The following table holds results for 12 films that contain gallium, namely their mean nearest-neighbour distance and surface energy. These were computed with PET-OMat-S in UPET.

```
crystal             crystal structure    film  mean nearest-neighbour distance (Å)  surface energy (J/m²)
Ga2In3Sb4As(11-20)                R3m   9.0 Å                                 2.69                    0.4
Al3Ga2Sb5(010)                     Cm   4.4 Å                                 2.64                    0.4
Ga2InSb2P(010)                   Imm2   8.6 Å                                 2.59                    0.5
GaIn3P4(11-20)                    R3m   6.1 Å                                 2.49                    0.6
GaAlAs2(100)                       C2  14.2 Å                                 2.47                    0.6
Ga2InAsP2(100)                   Imm2   4.0 Å                                 2.38                    0.5
AlGa2P3(100)                       C2  17.3 Å                                 2.37                    0.8
Ga2BAs3(100)                     Imm2   7.6 Å                                 2.21                    0.5
LaGaO3(11-20)                    R-3c   8.4 Å                                 2.04                    0.9
ScAlGaN3(110)                    I4mm   4.3 Å                                 2.04                    0.9
Ga3AlN4(010)                     C2/m   4.5 Å                                 2.04                    2.2
Ga2O3(0001)                      R-3c   9.0 Å                                 1.90                    0.9
```

The mean nearest-neighbour distance ranges from 1.90 Å for Ga2O3(0001) to 2.69 Å for Ga2In3Sb4As(11-20). As a general tendency, the mean nearest-neighbour distance and the surface energy move in opposite directions: crystals whose mean nearest-neighbour distance is larger usually have a lower surface energy. This does not hold for GaIn3P4(11-20) and Ga2BAs3(100). Although GaIn3P4(11-20) has the larger mean nearest-neighbour distance of the two (2.49 Å against 2.21 Å), its surface energy is higher, at 0.6 J/m² against 0.5 J/m².